Calculated values of the densities of states near the Fermi level are presented for 9 crystals of space group P4/mmm. The calculations were carried out with FLEUR MaX-R8.1 at the PBE level. The mean atomic mass requires no calculation, as it is fixed by the chemical formula.

| crystal | mean atomic mass (u) | DOS within 0.2 eV of the Fermi level (states/eV per atom) |
|---|---|---|
| YPbPSe | 101.51 | 0.0 |
| AlGaNi2 | 53.52 | 0.4 |
| CaMgZr2P4 | 46.34 | 0.3 |
| Mn6Cd2CN | 58.05 | 0.7 |
| Ni7Au | 75.98 | 1.7 |
| TaNbCo6 | 78.43 | 1.0 |
| Ba2ZrTaO6 | 64.28 | 0.2 |
| Al5Ni2Cu3 | 44.29 | 0.2 |
| Al4CuIr | 60.62 | 0.4 |

Within this set, the density of states near the Fermi level shows no evident dependence on the mean atomic mass. Across the table, the density of states near the Fermi level spans from 0.0 states/eV per atom in YPbPSe up to 1.7 states/eV per atom in Ni7Au.